**A table of mean nearest-neighbour distance and surface energy for films that contain platinum**

I calculated the mean nearest-neighbour distance and surface energy of 14 films that contain platinum with PBEsol. The program used was the unnamed code. The results are collected in the table.

```
crystal,crystal structure,film,mean nearest-neighbour distance (Å),surface energy (J/m²)
PtSnTe4(100),C2/m,5.5 Å,2.7497,0.2
K4PdPt(11-20),R-3m,5.4 Å,3.1156,0.2
Pt2Bi3Sb(0001),R-3,4.0 Å,2.8224,0.5
PtBi2(001),Pa-3,6.7 Å,2.6860,0.7
PtSn4(110),Ccce,11.2 Å,2.7108,0.8
Mg2PtSn(0001),P6_3/mmc,16.9 Å,2.7074,1.0
YPt2Ge2(110),P4/nmm,8.4 Å,2.5663,1.2
Mg2Pt(101),I4/mcm,6.3 Å,2.6160,1.2
ZrPtSi2(100),Pmn2_1,8.1 Å,2.5261,1.4
Zn2NiPt(110),Pmmm,10.7 Å,2.5137,1.6
AuPt(11-20),WC type,9.7 Å,2.6860,1.6
Cu4Pt(001),Immm,6.5 Å,2.4902,2.1
HfPtSi(001),Pnma,15.0 Å,2.5413,2.6
PdPtW(100),Imm2,6.9 Å,2.6197,2.9
```

Crystals with a larger mean nearest-neighbour distance tend to have a lower surface energy. This is a general trend and not a strict rule. The trend does not hold for PdPtW(100) and ZrPtSi2(100). PdPtW(100) has a mean nearest-neighbour distance of 2.6197 Å, while ZrPtSi2(100) has 2.5261 Å. However, PdPtW(100) has a surface energy of 2.9 J/m², which is higher than the 1.4 J/m² of ZrPtSi2(100). The largest mean nearest-neighbour distance in the table belongs to K4PdPt(11-20) (3.1156 Å). The smallest mean nearest-neighbour distance belongs to Cu4Pt(001) (2.4902 Å). YPt2Ge2(110) has a mean nearest-neighbour distance of 2.5663 Å, and HfPtSi(001) has 2.5413 Å. These are nearly the same. Their values of surface energy, 1.2 J/m² and 2.6 J/m², are clearly different.